Films that contain sodium: surface energy, ionisation energy and minimum direct gap

The table lists the surface energy, ionisation energy and minimum direct gap of 15 films that contain sodium, calculated with PBE in GPAW 26.7.0.

\begin{tabular}{lrrrrr}
\hline
crystal & crystal structure & film & surface energy (J/m²) & ionisation energy (eV) & minimum direct gap (eV) \\
\hline
Na2BrF(110) & P4/mmm & 5.6 Å & 0.00 & 6.9 & 4.70 \\
NaAuTe(11-20) & P6\_3/mmc & 9.4 Å & 0.14 & 5.1 & 2.04 \\
NaAg4Br5(100) & C2/m & 17.9 Å & 0.15 & 6.0 & 0.73 \\
CsNaAu2(110) & P4/mmm & 5.6 Å & 0.15 & 3.1 & 0.82 \\
KNaTe(001) & Pnma & 4.7 Å & 0.21 & 3.2 & 1.86 \\
NaLiC2(100) & Imm2 & 8.1 Å & 0.22 & 4.6 & 3.64 \\
NaS2(110) & I-42d & 6.9 Å & 0.23 & 5.3 & 1.99 \\
KNaCl2(11-20) & R-3m & 10.6 Å & 0.25 & 5.9 & 4.30 \\
NaNO2(010) & Imm2 & 5.5 Å & 0.28 & 6.4 & 2.60 \\
Na3Li3Sb2(11-20) & P3m1 & 10.1 Å & 0.30 & 3.4 & 0.69 \\
NaYF4(11-20) & R-3m & 3.9 Å & 0.31 & 8.4 & 6.69 \\
Na4AgCl5(100) & Immm & 6.0 Å & 0.32 & 5.0 & 1.61 \\
NaVO3(001) & C2/c & 5.6 Å & 0.32 & 7.3 & 3.15 \\
NaGeN(11-20) & P6\_3mc & 4.7 Å & 0.63 & 3.3 & 1.26 \\
NaYS2(11-20) & R-3m & 8.0 Å & 0.77 & 5.1 & 2.48 \\
\hline
\end{tabular}

Crystals with a higher ionisation energy mostly have a larger minimum direct gap as well. One exception is NaAg4Br5(100). Its ionisation energy is higher than that of NaLiC2(100), 6.0 eV against 4.6 eV, but its minimum direct gap is smaller, 0.73 eV against 3.64 eV. The largest minimum direct gap in the table belongs to NaYF4(11-20), 6.69 eV, the smallest to Na3Li3Sb2(11-20), 0.69 eV. Similar ionisation energy does not mean similar minimum direct gap: NaAg4Br5(100) and KNaCl2(11-20) have 6.0 eV and 5.9 eV, but 0.73 eV and 4.30 eV.